**Comparing crystals of three elements by band gap and effective electron mass**

The table below lists the band gap and effective electron mass of 6 crystals of three elements. All values were calculated with WC in SIESTA. Before these calculations, the structures had been relaxed with a different method, r2SCAN.

```
crystal          band gap (eV)  electron mass (mₑ)
AlIn4P5 (I-4m2)            1.0                0.09
Ga3InN4 (Cm)               1.0                0.12
Zn5Te3Se2 (Cm)             1.1                0.09
Ba3WO6 (R-3)               3.0                0.97
Sr3WO6 (R-3)               3.2                1.26
Na3ScF6 (Fm-3m)            5.9                0.60
```

The band gap mostly follows the effective electron mass, so that a larger effective electron mass tends to come with a larger band gap. This does not hold for Ga3InN4 and Zn5Te3Se2. Although Ga3InN4 has the larger effective electron mass of the two (0.12 mₑ against 0.09 mₑ), its band gap is smaller, at 1.0 eV against 1.1 eV.